Table of minimum direct gap and mean nearest-neighbour distance for films with (001) faces

For 15 films with (001) faces, the table gives the minimum direct gap and mean nearest-neighbour distance as we calculate them with PBE, using GPAW.

```json
[
  {"crystal": "SrI2(001)", "crystal structure": "Pnma", "film": "8.5 Å", "minimum direct gap (eV)": 2.30, "mean nearest-neighbour distance (Å)": 3.144},
  {"crystal": "TlBr(001)", "crystal structure": "rock salt", "film": "6.8 Å", "minimum direct gap (eV)": 3.01, "mean nearest-neighbour distance (Å)": 3.116},
  {"crystal": "BaSrS2(001)", "crystal structure": "–", "film": "12 Å, Ba at the surface", "minimum direct gap (eV)": 2.20, "mean nearest-neighbour distance (Å)": 3.030},
  {"crystal": "SrS(001)", "crystal structure": "–", "film": "12 Å, Sr at the surface", "minimum direct gap (eV)": 2.59, "mean nearest-neighbour distance (Å)": 2.995},
  {"crystal": "PbSe(001)", "crystal structure": "rock salt", "film": "15.5 Å", "minimum direct gap (eV)": 0.74, "mean nearest-neighbour distance (Å)": 2.972},
  {"crystal": "SrTe2(001)", "crystal structure": "Pa-3", "film": "15.9 Å", "minimum direct gap (eV)": 1.54, "mean nearest-neighbour distance (Å)": 2.965},
  {"crystal": "AgBr(001)", "crystal structure": "rock salt", "film": "5.8 Å", "minimum direct gap (eV)": 2.06, "mean nearest-neighbour distance (Å)": 2.815},
  {"crystal": "InAs(001)", "crystal structure": "Pa-3", "film": "3.8 Å", "minimum direct gap (eV)": 1.83, "mean nearest-neighbour distance (Å)": 2.624},
  {"crystal": "CdSbS2Cl(001)", "crystal structure": "Pnma", "film": "12.8 Å", "minimum direct gap (eV)": 0.94, "mean nearest-neighbour distance (Å)": 2.508},
  {"crystal": "Cs2CdF4(001)", "crystal structure": "I4/mmm", "film": "14.9 Å", "minimum direct gap (eV)": 4.57, "mean nearest-neighbour distance (Å)": 2.492},
  {"crystal": "ScN(001)", "crystal structure": "rock salt", "film": "6.8 Å", "minimum direct gap (eV)": 0.19, "mean nearest-neighbour distance (Å)": 2.199},
  {"crystal": "Sr2ZrHfO6(001)", "crystal structure": "P2_1/c", "film": "11.7 Å", "minimum direct gap (eV)": 3.67, "mean nearest-neighbour distance (Å)": 2.122},
  {"crystal": "TiO2(001)", "crystal structure": "Pnma", "film": "4.5 Å", "minimum direct gap (eV)": 2.10, "mean nearest-neighbour distance (Å)": 1.869},
  {"crystal": "Na2SO4(001)", "crystal structure": "Fddd", "film": "9.4 Å", "minimum direct gap (eV)": 4.68, "mean nearest-neighbour distance (Å)": 1.745},
  {"crystal": "MgC2(001)", "crystal structure": "I4/mmm", "film": "14.1 Å", "minimum direct gap (eV)": 2.42, "mean nearest-neighbour distance (Å)": 1.571}
]
```

The minimum direct gap ranges from 0.19 eV for ScN(001) to 4.68 eV for Na2SO4(001). The minimum direct gap does not follow the mean nearest-neighbour distance in any clear way in this set. Averaged over the 3 crystals that contain oxygen, the minimum direct gap is 3.48 eV, against 2.03 eV for the remaining crystals.